For 11 crystals that contain lithium, we calculated the Poisson's ratio and Debye temperature with SevenNet-0, using SevenNet 0.13.0, and the results are collected in the table below. The column for mean atomic mass is derived from each formula and does not depend on the calculations.

```
crystal	mean atomic mass (u)	Poisson's ratio	elastic Debye temperature (K)
Li3Al2GaO6 (C2/m)	20.04	0.2568	702.92
Li3AlGa2S6 (C2/m)	31.63	0.2631	393.55
NaLiAl2O4 (C222_1)	18.49	0.2789	583.14
Ca4Li5Al3 (P2/m)	23.00	0.2984	319.89
Li2MgAg (Pmma)	36.51	0.3439	230.77
Cs2LiLaF6 (Fm-3m)	52.57	0.3720	177.86
Li2NbVO6 (Amm2)	25.37	0.3726	330.80
LiRuN (P6_3mc)	40.67	0.3759	220.23
LiBi (P4/mmm)	107.96	0.3795	126.33
LiAgCl2 (Pmn2_1)	46.43	0.3907	158.40
LiHgPO4 (Pnma)	43.21	0.4046	221.97
```

The highest Poisson's ratio in the table belongs to LiHgPO4 (0.4046), and the lowest belongs to Li3Al2GaO6 (0.2568). Crystals with a higher Poisson's ratio tend to have a lower Debye temperature. Compare Li2NbVO6 with Li2MgAg. The Poisson's ratio is higher for Li2NbVO6 (0.3726 against 0.3439), but the Debye temperature of Li2NbVO6 is higher (330.80 K against 230.77 K). Of the entries, 4 crystals contain aluminium, and their mean Poisson's ratio is 0.2743, whereas the remaining crystals average 0.3770.